### Computed transverse speed of sound, bulk modulus, mean nearest-neighbour distance and longitudinal speed of sound across crystals of the Cu3Au type

Below are 10 crystals of the Cu3Au type with their transverse speed of sound, bulk modulus, mean nearest-neighbour distance and longitudinal speed of sound, each calculated in UPET using PET-MAD-S 1.6.

| crystal | transverse speed of sound (km/s) | bulk modulus (GPa) | mean nearest-neighbour distance (Å) | longitudinal speed of sound (km/s) |
|---|---|---|---|---|
| TaRu3 | 2.419 | 237.1 | 2.742 | 5.00 |
| Cu3Rh | 2.419 | 146.3 | 2.581 | 4.73 |
| Cu3Ir | 2.407 | 190.9 | 2.585 | 4.73 |
| Cu3Pd | 2.337 | 137.1 | 2.595 | 4.59 |
| CuAg3 | 2.123 | 96.4 | 2.827 | 3.95 |
| YPt3 | 2.065 | 154.7 | 2.904 | 3.91 |
| ThSc3 | 1.901 | 56.3 | 3.355 | 3.83 |
| AuPd3 | 1.667 | 156.7 | 2.808 | 3.89 |
| Cd3Pd | 1.549 | 84.6 | 2.976 | 3.43 |
| Au3Pd | 1.304 | 119.0 | 2.891 | 3.05 |

Sorting by longitudinal speed of sound roughly reverses the order by mean nearest-neighbour distance: the higher the longitudinal speed of sound, the smaller the mean nearest-neighbour distance, on the whole. Not every pair follows the rule. The longitudinal speed of sound of ThSc3 is higher than that of Au3Pd, 3.83 km/s against 3.05 km/s, yet its mean nearest-neighbour distance, 3.355 Å, is larger than that of Au3Pd, 2.891 Å. Of all entries, ThSc3 has the largest mean nearest-neighbour distance, 3.355 Å, and Cu3Rh the smallest, 2.581 Å.